Computed values: maximum shift of a host atom, maximum gap near the Fermi level and defect formation energy of point defects in crystals that contain tin

The table lists the maximum shift of a host atom, maximum gap near the Fermi level and defect formation energy of 9 point defects in crystals that contain tin. All values were calculated with PBE+D3(BJ) in the unnamed plane-wave code.

\begin{tabular}{lrrrrr}
\hline
crystal & crystal structure & defect & max. shift of a host atom (Å) & max. gap near the Fermi level (eV) & defect formation energy (eV) \\
\hline
SnPbO3 & Cmcm & Sn vacancy, cell of 29 atoms & 1.2 & 1.558 & 7.60 \\
Sn2SeS3 & Cm & Sn vacancy (next to 5 S and 1 Se), +0.75\% biaxial strain in the (100) plane, cell of 35 atoms & 1.1 & 0.607 & 3.52 \\
MgSnO2 & Pm & Mg vacancy (site 1 of 3), cell of 23 atoms & 1.0 & 0.949 & 4.71 \\
Zr2TiSnN4Cl4 & Fmm2 & Zr interstitial, cell of 37 atoms & 0.9 & 0.635 & -1.52 \\
TiSnS4 & P-3m1 & Ti vacancy, cell of 23 atoms & 0.8 & 0.961 & 5.37 \\
GeSn2Se5S & Cm & Se-on-Ge antisite, cell of 36 atoms & 0.1 & 0.307 & 0.82 \\
TiSn2Se3S3 & P3m1 & Se-on-S antisite (site 2 of 3), cell of 36 atoms & 0.1 & 0.214 & 0.30 \\
SiSnS4 & P-4m2 & Si-on-S antisite (next to 2 Si), cell of 24 atoms & 0.1 & 0.308 & 2.70 \\
HfSn2SeS5 & P3m1 & Hf-on-Sn antisite (next to 6 S), cell of 36 atoms & 0.0 & 0.224 & -2.84 \\
\hline
\end{tabular}

- In maximum gap near the Fermi level, the Sn vacancy in SnPbO3 leads the table with 1.558 eV. The Se-on-S antisite in TiSn2Se3S3 comes last with 0.214 eV.
- Where the maximum gap near the Fermi level is larger, the defect formation energy is mostly higher too.
- Check the Zr interstitial in Zr2TiSnN4Cl4 and the Se-on-Ge antisite in GeSn2Se5S for yourself. The Zr interstitial in Zr2TiSnN4Cl4 has the larger maximum gap near the Fermi level (0.635 eV, against 0.307 eV for the Se-on-Ge antisite in GeSn2Se5S), yet its defect formation energy (−1.52 eV) is lower than that of the Se-on-Ge antisite in GeSn2Se5S (0.82 eV).
- The crystals that contain sulfur number 6. They have a mean maximum gap near the Fermi level of 0.437 eV. For the rest it is 1.047 eV.

Defect energies refer to exchange of atoms with the pure elements. The defects are neutral.